The table lists the maximum gap near the Fermi level and distance to the site's neighbours of 10 sulfur-doped crystals that contain selenium, calculated with r2SCAN in the unnamed code.

\begin{tabular}{lrrrr}
\hline
crystal & crystal structure & defect & max. gap near the Fermi level (eV) & mean distance to neighbours (Å) \\
\hline
Cu3PSe4 & Pmn2\_1 & S-doped, cell of 32 atoms & 0.40 & 2.25 \\
InAgSe2 & I-42d & S-doped, cell of 40 atoms & 0.42 & 2.52 \\
Cd3TeSe2 & P3m1 & S-doped, cell of 54 atoms & 0.55 & 2.59 \\
GaCuSe2 & I-42d & S-doped, cell of 32 atoms & 0.61 & 2.30 \\
ZnCd5Hg2Se8 & Cm & S-doped, cell of 32 atoms & 0.65 & 2.56 \\
GaAgSe2 & I-42d & S-doped, cell of 40 atoms & 0.88 & 2.42 \\
AlCuSe2 & I-42d & S-doped, cell of 32 atoms & 1.55 & 2.29 \\
Zn3Ga2Se6 & R3 & S-doped, cell of 33 atoms & 1.75 & 2.37 \\
SrCuSeF & P4/nmm & S-doped, cell of 32 atoms & 1.79 & 2.38 \\
Zn3Al2Se6 & R3 & S-doped, cell of 44 atoms & 2.37 & 2.37 \\
\hline
\end{tabular}

The maximum gap near the Fermi level does not vary in any consistent way with the distance to the site's neighbours among these crystals. The maximum gap near the Fermi level is largest for S-doped Zn3Al2Se6, at 2.37 eV, and smallest for S-doped Cu3PSe4, at 0.40 eV. The mean maximum gap near the Fermi level is 1.59 eV for the 3 crystals that contain zinc and 0.89 eV for the rest.